**Results for crystals of space group P3m1: elastic constant C13, maximum zone-centre phonon frequency without LO shift and transverse speed of sound**

For each of 7 crystals of space group P3m1, the workflow calculated the elastic constant C13, maximum zone-centre phonon frequency without LO shift and transverse speed of sound with PET-MAD-S 1.6, using UPET. The results are collected in the following table.

```
crystal      C13 (GPa)  max. phonon at Γ, no LO shift (cm⁻¹)  transverse speed of sound (km/s)
Hf2TiC2N        125.20                                667.40                             4.031
YScGaN3          87.05                                664.67                             3.801
Si2Ge2SnC        37.78                                741.89                             3.396
In3SbP2          33.45                                319.79                             2.236
AlGaSbP          30.05                                412.66                             2.840
Mg5HgTe4Se2      26.76                                313.77                             1.743
Ga2InBi3         19.87                                181.29                             1.751
```

Across the table, crystals with a higher elastic constant C13 mostly have a higher transverse speed of sound as well, although the link is not strict. A counterexample appears with In3SbP2 and AlGaSbP: with 33.45 GPa against 30.05 GPa, In3SbP2 has the higher elastic constant C13, and still its transverse speed of sound is lower, at 2.236 km/s compared with 2.840 km/s. Looking at the transverse speed of sound column, Hf2TiC2N stands at the top with 4.031 km/s, whereas Mg5HgTe4Se2, at 1.743 km/s, has the lowest transverse speed of sound of the table.